Refractive index, lattice parameter a and static permittivity across crystals with the cubic perovskite structure that contain fluorine

This table covers 6 crystals with the cubic perovskite structure that contain fluorine. It shows refractive index, lattice parameter a and static permittivity. These were computed with PBE, using VASP.

| crystal | long-wavelength refractive index | a (Å) | static relative permittivity |
|---|---|---|---|
| CsCdF3 | 1.61 | 4.5613 | 9.6 |
| CsMgF3 | 1.55 | 4.2474 | 8.1 |
| RbCdF3 | 1.55 | 4.5027 | 15.6 |
| CsCaF3 | 1.52 | 4.5834 | 9.3 |
| RbMgF3 | 1.47 | 4.1227 | 6.5 |
| KMgF3 | 1.43 | 4.0462 | 6.9 |

The lattice parameter a ranges from 4.0462 Å for KMgF3 to 4.5834 Å for CsCaF3. As a rule, a higher static permittivity comes with a larger lattice parameter a. The rule is not strict. RbCdF3 and CsCaF3 are one exception. The static permittivity of RbCdF3 is higher (15.6 against 9.3). But its lattice parameter a is smaller (4.5027 Å against 4.5834 Å).